The following table gives the change in volume per atom and distance to the site's neighbours of 9 point defects in crystals that contain arsenic. Every value in it was calculated with PET-OMat-S in UPET.

```
crystal      crystal structure                                                                defect  change in volume (%)  mean distance to neighbours (Å)
Al2Ga3As3P2               Imm2                                                              16.7% Fe                −0.951                            2.353
AlAs                  wurtzite                                                              4.17% Si                −0.232                            2.421
Al3AsP2                   Imm2                                                                 20% S                −1.123                            2.459
Al5As2P3                   R3m                                             S-doped, cell of 40 atoms                −0.786                            2.470
Al2AsP                     R3m  Se-doped, +1.5% biaxial strain in the (0001) plane, cell of 28 atoms                 0.093                            2.551
Ga2AsP                   P-4m2                                                                25% Se                 1.611                            2.579
AlInAsP                   Pmm2                                                                 25% S                −0.464                            2.593
GaAs                     I-4m2     Er-doped, +3% biaxial strain in the (001) plane, cell of 32 atoms                 1.540                            2.732
InAs               zinc blende                                                              6.25% Pb                 1.130                            2.774
```

Of the crystals in the table, Ga2AsP with 25% Se has the largest change in volume per atom (1.611 %) and Al3AsP2 with 20% S the smallest (−1.123 %). If I compare two crystals from the table, the one with the larger distance to the site's neighbours more often than not has the larger change in volume per atom. Not every pair fits. For S-doped Al5As2P3 and AlAs with 4.17% Si the distance to the site's neighbours is 2.470 Å and 2.421 Å, the change in volume per atom −0.786 % and −0.232 %, so S-doped Al5As2P3 has the smaller change in volume per atom in spite of its larger distance to the site's neighbours. If I average the change in volume per atom over the 6 crystals that contain aluminium, I get −0.577 %. For the rest the mean is 1.427 %. A near match in distance to the site's neighbours, 2.579 Å for Ga2AsP with 25% Se and 2.593 Å for AlInAsP with 25% S, does not carry over to the change in volume per atom, which is 1.611 % and −0.464 %.